Below, the table shows the band gap and effective electron mass of 9 crystals of four elements, as we calculate them with LDA in CP2K 2026.2. The calculations use crystal structures that we relax beforehand with HSE06.

| crystal | structure | band gap (eV) | electron mass (mₑ) |
|---|---|---|---|
| La2ScInO6 | R-3 | 4.4 | 0.9 |
| AlAgHg2S4 | I-42m | 0.3 | 0.1 |
| Y3BiSe2O4 | Amm2 | 1.5 | 0.9 |
| La2ScGaO6 | C2/m | 3.9 | 0.8 |
| Si3Ge4SnC8 | Fmm2 | 1.6 | 0.4 |
| YBiSeO2 | Cmcm | 1.3 | 0.5 |
| Zn2GaNO2 | Cmc2_1 | 1.1 | 0.1 |
| La2ScInO6 | C2/m | 4.1 | 0.9 |
| La2ScInO6 | P2_1/c | 3.5 | 0.6 |

Most crystals follow one pattern here: the larger the band gap, the larger the effective electron mass. La2ScGaO6 does not follow this trend. Its band gap is larger than that of Y3BiSe2O4 (3.9 eV against 1.5 eV), but its effective electron mass is smaller (0.8 mₑ against 0.9 mₑ).

Measured band gaps are usually larger than those that LDA predicts.